# Log entry, crystals of space group R3m: elastic constant C13, elastic constant C33, elastic constant C11 and maximum zone-centre phonon frequency without LO shift

This table holds the elastic constant C13, elastic constant C33, elastic constant C11 and maximum zone-centre phonon frequency without LO shift for 16 crystals of space group R3m. None of it is measured: the numbers were computed with PET-MAD-S 1.6, using UPET 0.3.1.

| crystal | C13 (GPa) | C33 (GPa) | C11 (GPa) | max. phonon at Γ, no LO shift (cm⁻¹) |
|---|---|---|---|---|
| YSc3GaN5 | 84 | 398.0 | 374.4 | 671 |
| ZrHfAl4C5 | 65 | 369.7 | 375.8 | 844 |
| ZrNb4C2N3 | 203 | 366.1 | 415.4 | 613 |
| VMoC2 | 188 | 301.5 | 264.8 | 602 |
| ZrGe2N4 | 129 | 294.5 | 335.4 | 896 |
| Si9C | 52 | 228.5 | 172.9 | 755 |
| Si4Ge5C | 43 | 192.5 | 159.1 | 643 |
| Au4PbP10 | 49 | 161.4 | 128.7 | 460 |
| GaIn4As5 | 32 | 109.9 | 96.1 | 253 |
| AlGa2InSb4 | 25 | 93.7 | 84.2 | 317 |
| AlBSbN | 18 | 84.6 | 114.5 | 846 |
| HgPtAs2 | 66 | 78.3 | 88.6 | 217 |
| LaCuPCl | 28 | 76.4 | 50.2 | 409 |
| BaHfGeCl | 34 | 75.1 | 59.9 | 193 |
| SrCuAgSi | 31 | 75.0 | 124.9 | 267 |
| SrZrPt2Bi2 | 41 | 71.5 | 133.3 | 210 |

The maximum zone-centre phonon frequency without LO shift ranges from 193 cm⁻¹ for BaHfGeCl up to 896 cm⁻¹ for ZrGe2N4. There is a rough trend in the table: a higher maximum zone-centre phonon frequency without LO shift mostly comes with a higher elastic constant C33.

For AlBSbN and VMoC2 the rule breaks down. The maximum zone-centre phonon frequency without LO shift is 846 cm⁻¹ for AlBSbN and 602 cm⁻¹ for VMoC2, while the elastic constant C33 is 84.6 GPa for AlBSbN and 301.5 GPa for VMoC2, so the elastic constant C33 of AlBSbN is lower. The maximum zone-centre phonon frequency without LO shift barely differs between ZrHfAl4C5 (844 cm⁻¹) and AlBSbN (846 cm⁻¹). The elastic constant C33 does: 369.7 GPa against 84.6 GPa. Split the table in two: the 4 crystals that contain nitrogen average 756 cm⁻¹ in maximum zone-centre phonon frequency without LO shift, and the rest average 431 cm⁻¹.